# A table of electron mean free path at 300 K, volume per atom, electron–phonon coupling constant and phonon-limited resistivity at 300 K for crystals with the fluorite structure that contain hydrogen

For 6 crystals with the fluorite structure that contain hydrogen, the electron mean free path at 300 K, volume per atom, electron–phonon coupling constant and phonon-limited resistivity at 300 K were calculated with r2SCAN using the unnamed code, and the results are given below.

| crystal | electron mean free path at 300 K (nm) | volume per atom (Å³) | electron–phonon coupling λ | resistivity from phonons at 300 K (μΩ cm) |
|---|---|---|---|---|
| LaH2 | 8.10 | 15.158 | 0.260 | 21.7 |
| ScH2 | 8.63 | 9.005 | 0.317 | 14.9 |
| LuH2 | 10.03 | 10.372 | 0.334 | 14.0 |
| VH2 | 5.07 | 6.117 | 0.354 | 14.3 |
| NbH2 | 6.63 | 7.833 | 0.454 | 13.2 |
| MoH2 | 2.84 | 7.073 | 0.956 | 21.6 |

LaH2 has the largest volume per atom in the table, 15.158 Å³, and VH2 has the smallest, 6.117 Å³. Crystals with a larger electron–phonon coupling constant mostly have a smaller volume per atom. LuH2 and ScH2 break the pattern. The electron–phonon coupling constant is 0.334 for LuH2 and 0.317 for ScH2, yet the volume per atom of LuH2, 10.372 Å³, is larger than the 9.005 Å³ of ScH2.